### Calculated density and lattice parameter a of crystals with the bcc structure

Below are 12 crystals with the bcc structure with their density and lattice parameter a. The values come from calculations with PBEsol+D3(BJ)+ATM, run in GPAW.

| crystal | density (g/cm³) | a (Å) |
|---|---|---|
| Sb | 8.12 | 3.68 |
| W | 19.84 | 3.13 |
| Zn | 7.93 | 3.01 |
| Sn | 7.96 | 3.67 |
| Ti | 5.04 | 3.16 |
| Ni | 9.38 | 2.75 |
| Au | 19.30 | 3.24 |
| Fe | 8.62 | 2.78 |
| Pb | 12.24 | 3.83 |
| Pt | 21.79 | 3.10 |
| Pd | 12.32 | 3.06 |
| Bi | 12.13 | 3.85 |

There is no clear link between the density and the lattice parameter a here. The density of Pd is 12.32 g/cm³, that of Bi is 12.13 g/cm³. These are almost equal. The lattice parameter a, however, is 3.06 Å for Pd and 3.85 Å for Bi. The lattice parameter a is largest for Bi (3.85 Å) and smallest for Ni (2.75 Å).